Worked example with crystals of two elements: mean nearest-neighbour distance and minimum direct gap

In this example, ABINIT and revPBE were used to calculate the mean nearest-neighbour distance and minimum direct gap for 15 crystals of two elements, and the results are collected in the table below. Strictly speaking, the mean atomic mass is not a result of these calculations but a value that follows from the formula.

| crystal | mean nearest-neighbour distance (Å) | minimum direct gap (eV) | mean atomic mass (u) |
|---|---|---|---|
| HfO2 (P4_2/nmc) | 2.0707 | 4.8 | 70 |
| TiO2 (Fd-3m) | 1.8240 | 3.3 | 27 |
| GaP (zinc blende) | 2.4003 | 1.5 | 50 |
| GaP (wurtzite) | 2.3977 | 1.3 | 50 |
| MgO (rock salt) | 2.1443 | 4.3 | 20 |
| ZnSe (zinc blende) | 2.5067 | 1.2 | 72 |
| TiO2 (fluorite) | 2.1013 | 1.8 | 27 |
| Li2O (antifluorite) | 2.0254 | 5.1 | 10 |
| Li2S (antifluorite) | 2.4992 | 4.2 | 15 |
| HfO2 (fluorite) | 2.2106 | 3.9 | 70 |
| SiO2 (Fd-3m) | 1.6165 | 5.6 | 20 |
| ZnTe (zinc blende) | 2.7042 | 1.1 | 96 |
| SiO2 (I4_1/amd) | 1.7705 | 6.5 | 20 |
| MgSe (rock salt) | 2.7749 | 2.4 | 52 |
| GeO2 (Fd-3m) | 1.7340 | 2.6 | 35 |

The largest minimum direct gap belongs to SiO2 (I4_1/amd), at 6.5 eV. At the other end sits ZnTe, whose minimum direct gap of 1.1 eV is the smallest in the table. Next, compare minimum direct gap and mean nearest-neighbour distance. In this table, a larger minimum direct gap usually goes along with a smaller mean nearest-neighbour distance. Not every pair follows it. Compare Li2S and TiO2 (fluorite): the minimum direct gap of Li2S is 4.2 eV, that of TiO2 (fluorite) is 1.8 eV, but for the mean nearest-neighbour distance we find 2.4992 Å for Li2S and 2.1013 Å for TiO2 (fluorite), so the mean nearest-neighbour distance of Li2S is larger.